The table covers 8 films that contain cadmium. Its columns give the mean nearest-neighbour distance and surface energy, as calculated with PET-OMat-S in UPET.

```
crystal,crystal structure,film,mean nearest-neighbour distance (Å),surface energy (J/m²)
Cd4HgSe4S(11-20),R3m,8.6 Å,2.599,0.2
Be3CdSeS3(11-20),R3m,5.4 Å,2.147,0.2
CdHgS2(11-20),R3m,6.3 Å,2.502,0.3
CdSb4(001),P2_1/c,18.1 Å,2.859,0.3
In4CdP4Se(11-20),R3m,4.2 Å,2.517,0.4
Cd2SeS(11-20),R-3m,7.8 Å,2.597,0.4
YCd2(11-20),P6/mmm,7.4 Å,3.036,0.9
MgZn2CdO4(010),Amm2,4.0 Å,1.967,2.3
```

The mean nearest-neighbour distance does not follow the surface energy in any clear way here. Of the crystals in the table, YCd2(11-20) has the largest mean nearest-neighbour distance, at 3.036 Å. MgZn2CdO4(010) has the smallest, at 1.967 Å.